Results for films that contain tin: electron affinity, ionisation energy and surface energy

The table lists electron affinity, ionisation energy and surface energy for 10 films that contain tin, calculated with PBE in the unnamed plane-wave code.

```
crystal            crystal structure    film  electron affinity (eV)  ionisation energy (eV)  surface energy (J/m²)
NaSnP(11-20)                  P6_3mc   5.9 Å                    3.21                    4.20                  0.484
Ge2Sn2C(010)                      Cm   5.9 Å                    3.92                    4.32                  0.279
Si3Ge2SnC2(11-20)               P3m1   7.3 Å                    4.21                    4.33                  0.724
GeSn4C3(11-20)                  P3m1   9.4 Å                    4.42                    4.46                  0.787
SnGeSiC(11-20)                   R3m   7.5 Å                    4.28                    4.49                  1.037
BeCdSn2P4(100)                   I-4  14.2 Å                    4.59                    4.71                  0.845
PtSi2SnC2(010)                  Imm2   9.7 Å                    4.81                    4.84                  1.336
Cs2SnI6(111)                   Fm-3m  13.9 Å                    5.23                    5.72                  0.040
Sn3N4(0001)                   P6_3/m   3.5 Å                    4.91                    6.06                  0.785
Tl2SnCl6(111)                  Fm-3m  17.8 Å                    4.79                    7.34                  0.026
```

Of all entries, Tl2SnCl6(111) has the highest ionisation energy at 7.34 eV, while NaSnP(11-20) has the lowest at 4.20 eV. The ionisation energy and the electron affinity tend to rise together, with some exceptions. The comparison between Tl2SnCl6(111) and Cs2SnI6(111) breaks the pattern. The ionisation energy is 7.34 eV for Tl2SnCl6(111) and 5.72 eV for Cs2SnI6(111), but the electron affinity of Tl2SnCl6(111), 4.79 eV, is smaller than the 5.23 eV found for Cs2SnI6(111). The mean ionisation energy is 4.49 eV among the 5 crystals that contain carbon and 5.61 eV among the rest.